**Crystals of space group P3m1: mean nearest-neighbour distance, formation energy, density of states near the Fermi level and band gap**

This table covers 8 crystals of space group P3m1. Its columns give the mean nearest-neighbour distance, formation energy, density of states near the Fermi level and band gap. The numbers come from revPBE calculations run in VASP.

```
crystal    mean nearest-neighbour distance (Å)  formation energy (eV/atom)  DOS within 0.2 eV of the Fermi level (states/eV per atom)  band gap (eV)
Ni2BrN                                    2.00                        0.36                                                       1.03          0.000
HfMoC                                     2.19                       -0.47                                                       0.64          0.000
WMoC                                      2.13                       -0.06                                                       0.50          0.000
TiAl2W3C2                                 2.29                       -0.25                                                       0.43          0.000
HfAl2W3C2                                 2.31                       -0.21                                                       0.40          0.000
Ge2Sn3C                                   2.41                        0.42                                                       0.32          0.000
Ge2Sn3Pb                                  2.79                        0.15                                                       0.20          0.000
SiGe2Sn3                                  2.62                        0.11                                                       0.14          0.000
```

Let us start with the mean nearest-neighbour distance. Ge2Sn3Pb has the largest mean nearest-neighbour distance in the table, at 2.79 Å. Ni2BrN has the smallest, at 2.00 Å. A pattern appears when we sort by density of states near the Fermi level. As the density of states near the Fermi level becomes higher, the mean nearest-neighbour distance mostly becomes smaller. Some crystals may break the pattern. Here is one exception. The density of states near the Fermi level of HfMoC is 0.64 states/eV per atom, and that of WMoC is 0.50 states/eV per atom. So HfMoC has the higher density of states near the Fermi level. But the mean nearest-neighbour distance of HfMoC is larger: 2.19 Å, compared with 2.13 Å for WMoC. Band gaps from revPBE are usually on the small side. Measurements tend to give larger values.